Crystals that contain scandium: band gap, density and volume per atom

For 10 crystals that contain scandium, I calculated band gap, density and volume per atom with r2SCAN in the unnamed plane-wave code, and the table collects them. Mean atomic masses are taken from the formulas rather than calculated.

```
crystal	band gap (eV)	mean atomic mass (u)	density (g/cm³)	volume per atom (Å³)
ScAuGe (P6_3mc)	0.0	104.9	9.33	18.65
ScGa2Ru (Heusler)	0.0	71.4	7.76	15.28
ScTaO4 (Cmmm)	3.1	48.3	6.76	11.87
Y3Sc2InSb6 (P3m1)	0.0	100.2	5.90	28.21
Sc4GaInN6 (Cmmm)	0.9	37.4	5.48	11.33
Sc2GaN3 (P4/mmm)	0.6	33.6	5.16	10.82
LiSc2Co (Heusler)	0.0	38.9	3.92	16.49
Sc4O (Pm-3m)	0.0	39.2	3.44	18.89
ScAl2N3 (P3m1)	3.3	23.5	3.34	11.69
ScHO2 (Pnma)	5.2	19.5	3.27	9.89
```

The 3 crystals that contain oxygen have a mean band gap of 2.8 eV, the others one of 0.7 eV. In general, a larger volume per atom goes with a smaller band gap in this table. Not every crystal follows the trend. For ScTaO4 the volume per atom is 11.87 Å³, larger than the 10.82 Å³ of Sc2GaN3, and still its band gap (3.1 eV) is larger than that of Sc2GaN3 (0.6 eV).